For 8 crystals of two elements, the densities of states near the Fermi level were calculated with PBE+D2, using Quantum ESPRESSO 7.5, and the results are collected in the following table. Prior to these calculations, all structures were relaxed with PBE+D3(BJ). It should be kept in mind that the mean atomic mass is determined by the formula, not by the calculations.

```
crystal  structure  DOS within 0.2 eV of the Fermi level (states/eV per atom)  mean atomic mass (u)
GeSe2    CdI2 type                                                       0.29                 76.86
TiSe2    CdI2 type                                                       0.31                 68.60
NbS2      P6_3/mmc                                                       0.87                 52.34
YCl           R-3m                                                       1.60                 62.18
In2Te3        R-3m                                                       0.27                122.49
MoN        WC type                                                       0.54                 54.98
ScCl          R-3m                                                       1.74                 40.20
SnO         P4/nmm                                                       0.04                 67.35
```

Within this set, the highest density of states near the Fermi level belongs to ScCl (1.74 states/eV per atom), while the lowest density of states near the Fermi level is found for SnO (0.04 states/eV per atom). Crystals with a higher mean atomic mass tend, on the whole, to have a lower density of states near the Fermi level. One departure concerns GeSe2 and SnO. With a mean atomic mass of 76.86 u, GeSe2 exceeds SnO (67.35 u), while its density of states near the Fermi level, at 0.29 states/eV per atom, is higher than that of SnO, at 0.04 states/eV per atom.